## Point defects in crystals that contain silicon: change in volume per atom, maximum gap near the Fermi level and distance to the site's neighbours

For 19 point defects in crystals that contain silicon, change in volume per atom, maximum gap near the Fermi level and distance to the site's neighbours were calculated with PBE, using the unnamed code. The results are tabulated below.

| crystal | crystal structure | defect | change in volume (%) | max. gap near the Fermi level (eV) | mean distance to neighbours (Å) |
|---|---|---|---|---|---|
| Si3Ge3N8 | Pm | Al-doped, cell of 28 atoms | 0.22 | 3.07 | 1.846 |
| Si3GeO8 | Cmmm | Nb-doped, cell of 48 atoms | 1.79 | 2.18 | 1.999 |
| TiSiC2 | Cm | P-doped, cell of 40 atoms | 2.70 | 0.62 | 2.269 |
| Si3Ge5 | P3m1 | Ga-doped, cell of 72 atoms | 0.00 | 0.27 | 2.435 |
| SiGeO4 | Cmmm | Cl-doped, cell of 24 atoms | 9.77 | 1.77 | 2.222 |
| WSiO4 | I-4m2 | Sb-doped, cell of 24 atoms | 15.72 | 0.90 | 2.133 |
| Mg2SiO4 | spinel | Ag-doped, cell of 56 atoms | 1.63 | 3.23 | 2.251 |
| SiC | wurtzite | 6.25% P | -0.47 | 2.27 | 1.836 |
| ZnSiN2 | Pna2_1 | Ga-doped, cell of 32 atoms | 1.79 | 3.05 | 1.928 |
| ZrHfSi2O8 | I-4 | N-doped, cell of 24 atoms | 0.83 | 2.76 | 1.741 |
| Si2SnC3 | Cm | Al-doped, cell of 24 atoms | 1.09 | 0.99 | 2.039 |
| Hf2SiGeO8 | I-4 | Sb-doped, cell of 60 atoms | 2.37 | 2.53 | 1.998 |
| RuSi | P2_13 | 12.5% Fe | -1.95 | 0.21 | 2.662 |
| SiO2 | P1 | Ga-doped, cell of 24 atoms | 2.35 | 5.13 | 1.843 |
| In2SiGeO7 | Cm | Hg-doped, cell of 44 atoms | 1.13 | 1.76 | 2.366 |
| Ge2SiN4 | Pm | 16.7% Sb | 3.09 | 1.54 | 2.085 |
| In4SiGe3O14 | R-3m | Ga-doped, cell of 44 atoms | 0.81 | 1.12 | 2.002 |
| Si7Ge8Sn | Cm | P-doped, cell of 32 atoms | -0.81 | 0.23 | 2.359 |
| Si9Ge5 | R3m | 3.7% Sb | 1.40 | 0.40 | 2.632 |

Maximum gap near the Fermi level is largest for Ga-doped SiO2, at 5.13 eV, and smallest for RuSi with 12.5% Fe, at 0.21 eV. The table shows distance to the site's neighbours falling as maximum gap near the Fermi level rises. Crystals with a larger maximum gap near the Fermi level mostly have a smaller distance to the site's neighbours. Compare Ag-doped Mg2SiO4 and Nb-doped Si3GeO8: maximum gap near the Fermi level is 3.23 eV and 2.18 eV, distance to the site's neighbours is 2.251 Å and 1.999 Å. So Ag-doped Mg2SiO4 has the larger maximum gap near the Fermi level but the larger distance to the site's neighbours.